**Table of minimum direct gap, volume per atom and density for crystals of three elements**

For 8 crystals of three elements, we calculated the minimum direct gap, volume per atom and density with PBEsol+D3, using SIESTA. The results are collected in the table below. We include the mean atomic mass for reference. It is obtained from the formula, not computed.

| crystal | structure | minimum direct gap (eV) | mean atomic mass (u) | volume per atom (Å³) | density (g/cm³) |
|---|---|---|---|---|---|
| CdSiAs2 | I-42d | 0.8 | 72.58 | 23.58 | 5.1 |
| Zn3CdO4 | Cm | 0.4 | 46.57 | 12.68 | 6.1 |
| AlAgO2 | R-3m | 2.9 | 41.71 | 10.88 | 6.4 |
| LiInO2 | R-3m | 2.5 | 38.44 | 10.81 | 5.9 |
| AlGaO3 | R-3 | 4.1 | 28.94 | 9.13 | 5.3 |
| KMgF3 | cubic perovskite | 7.5 | 24.08 | 12.65 | 3.2 |
| Mg5ZnO6 | C2/m | 3.9 | 23.57 | 9.35 | 4.2 |
| Mg3H4O5 | P-3m1 | 4.3 | 13.08 | 7.92 | 2.7 |

The volume per atom is largest for CdSiAs2 (23.58 Å³) and smallest for Mg3H4O5 (7.92 Å³). On the whole, the volume per atom rises with the mean atomic mass. LiInO2 and KMgF3 run against this pattern. LiInO2 has the higher mean atomic mass (38.44 u vs. 24.08 u), and still its volume per atom, 10.81 Å³, is smaller than the 12.65 Å³ found for KMgF3.